A table of degree of spin polarisation near the Fermi level and mean nearest-neighbour distance for crystals of two elements

We used GPAW 26.7.0 with PBE to calculate the degree of spin polarisation near the Fermi level and mean nearest-neighbour distance of 7 crystals of two elements. The table shows what came out. The mean atomic mass column is simply worked out from each formula.

<table>
<tr><th>crystal</th><th>structure</th><th>mean atomic mass (u)</th><th>degree of spin polarisation (%)</th><th>mean nearest-neighbour distance (Å)</th></tr>
<tr><td>NiCu5</td><td>P-6m2</td><td>62.7</td><td>7.37</td><td>2.542</td></tr>
<tr><td>MnTe</td><td>rock salt</td><td>91.3</td><td>22.67</td><td>2.870</td></tr>
<tr><td>Fe2Sb</td><td>P4/nmm</td><td>77.8</td><td>31.29</td><td>2.556</td></tr>
<tr><td>MnMo</td><td>Cmmm</td><td>75.4</td><td>39.29</td><td>2.584</td></tr>
<tr><td>FeSi</td><td>P6/mmm</td><td>42.0</td><td>61.17</td><td>2.396</td></tr>
<tr><td>CoCu</td><td>R-3m</td><td>61.2</td><td>63.53</td><td>2.505</td></tr>
<tr><td>Co2Cu</td><td>I4/mmm</td><td>60.5</td><td>64.13</td><td>2.455</td></tr>
</table>

Crystals with a larger mean nearest-neighbour distance mostly also have a higher mean atomic mass. MnMo and Fe2Sb depart from this pattern. The mean nearest-neighbour distance is larger for MnMo (2.584 Å) than for Fe2Sb (2.556 Å), yet the mean atomic mass of MnMo, at 75.4 u, is lower than the 77.8 u found for Fe2Sb. The largest mean nearest-neighbour distance we found belongs to MnTe, at 2.870 Å. The smallest belongs to FeSi, at 2.396 Å.